The density and elastic constant C13 given here for 12 crystals of three elements come from SevenNet-l3i5 calculations in SevenNet.

```
crystal            density (g/cm³)  C13 (GPa)
KTlCl2 (P-3m1)                 3.8         12
Zn6Se5S (R3)                   4.9         36
Y2GaN3 (P3m1)                  4.9        114
YGaN2 (P3m1)                   5.1        105
Sr2AgO4 (I4/mmm)               5.4         57
CeSnO4 (I4_1/amd)              5.8         99
ZnNiSn2 (P-3m1)                7.5         45
LuGaO3 (P6_3cm)                8.1        137
Cu9AuSn2 (P3m1)                9.3         66
Ta2NbC3 (P3)                  11.2        214
CoCuPt (P3m1)                 13.7        189
ZrIr3B2 (P6/mmm)              14.4        253
```

The density is highest for ZrIr3B2 and lowest for KTlCl2, at 14.4 g/cm³ and 3.8 g/cm³. Where the density is higher, the elastic constant C13 is mostly higher as well. ZnNiSn2 and Y2GaN3 run against the tendency. ZnNiSn2 has the higher density, 7.5 g/cm³ against 4.9 g/cm³, yet the lower elastic constant C13, 45 GPa against 114 GPa.